Here we look at 17 crystals of space group P3m1. For each one, the band gap, effective hole mass and effective electron mass were calculated with LDA, using SIESTA. Note for beginners: the structures were not relaxed with the same method. That step was done beforehand with PBE.

```
crystal       band gap (eV)  hole mass (mₑ)  electron mass (mₑ)
ScAl3N4                2.90             1.3               0.953
Rb2Al2BiSbO7           3.14             1.7               0.755
ZrHfSnO6               2.29             1.0               0.665
RbLiS2                 0.93             0.9               0.443
Si7SnC8                0.82             0.6               0.379
Al2GaAsP2              1.16             0.2               0.346
GaAl3N4                3.35             0.7               0.276
Al3InN4                1.47             0.7               0.268
Zn5GeO6                0.38             3.1               0.209
MgZnSeS                1.64             0.4               0.165
Al6Sb2As3P             0.32             0.3               0.129
Al2Ga3In3P8            0.69             0.3               0.118
Zn3HgS4                0.71             0.4               0.111
AlGaInP3               0.92             0.2               0.106
MgZnCd2O4              0.34             0.3               0.096
MnCd2SeS2              0.32             0.2               0.077
Ga3As2P                0.39             0.1               0.032
```

In most cases, a crystal whose effective electron mass is larger also has a larger effective hole mass. Compare Al2GaAsP2 with Zn3HgS4. Although Al2GaAsP2 has the larger effective electron mass of the two (0.346 mₑ and 0.111 mₑ), its effective hole mass of 0.2 mₑ is smaller than the 0.4 mₑ of Zn3HgS4. The same thing happens with RbLiS2 and Zn5GeO6. Although RbLiS2 has a larger effective electron mass than Zn5GeO6 (0.443 mₑ versus 0.209 mₑ), its effective hole mass is smaller (0.9 mₑ versus 3.1 mₑ). The largest effective electron mass in this table is that of ScAl3N4, 0.953 mₑ, while the smallest is that of Ga3As2P, 0.032 mₑ.